**Results for crystals that contain oxygen: band gap and formation energy**

The table lists the band gap and formation energy of 12 crystals that contain oxygen, which we calculate with PBEsol in CP2K. The mean atomic mass does not come from the calculations: it follows from the formula. With PBEsol, calculated band gaps tend to fall below measured values.

| crystal | band gap (eV) | mean atomic mass (u) | formation energy (eV/atom) |
|---|---|---|---|
| ZrHfPb2O6 (Amm2) | 2.535 | 78.0 | -2.589 |
| RuPbO4 (Cmmm) | 0.000 | 62.0 | -0.815 |
| La2CdSnO6 (P4/mmm) | 0.000 | 60.5 | -1.998 |
| RbLiTa2O6 (R3m) | 2.599 | 55.0 | -2.751 |
| Hf2TiSiO8 (Cmm2) | 2.139 | 46.7 | -3.252 |
| Sr2TiSnO6 (Amm2) | 2.255 | 43.8 | -2.691 |
| LaAlO3 (cubic perovskite) | 3.237 | 42.8 | -3.347 |
| SrCaRu2O6 (Imm2) | 0.000 | 42.6 | -1.883 |
| GeSnO4 (C2) | 2.212 | 42.6 | -1.309 |
| VAgO3 (Fd-3m) | 0.484 | 41.4 | -1.546 |
| SrCaGe2O6 (P4/mmm) | 0.000 | 36.9 | -2.233 |
| Ca4SO3 (Pm-3m) | 2.765 | 30.0 | -2.551 |

We find nearly the same band gap for Sr2TiSnO6 and GeSnO4, 2.255 eV and 2.212 eV, while their values of formation energy, -2.691 eV/atom and -1.309 eV/atom, differ clearly. In most cases, a larger band gap goes with a lower formation energy. GeSnO4 and SrCaGe2O6 go against this tendency: GeSnO4 has the larger band gap (2.212 eV against 0.000 eV), yet its formation energy is higher, -1.309 eV/atom against -2.233 eV/atom.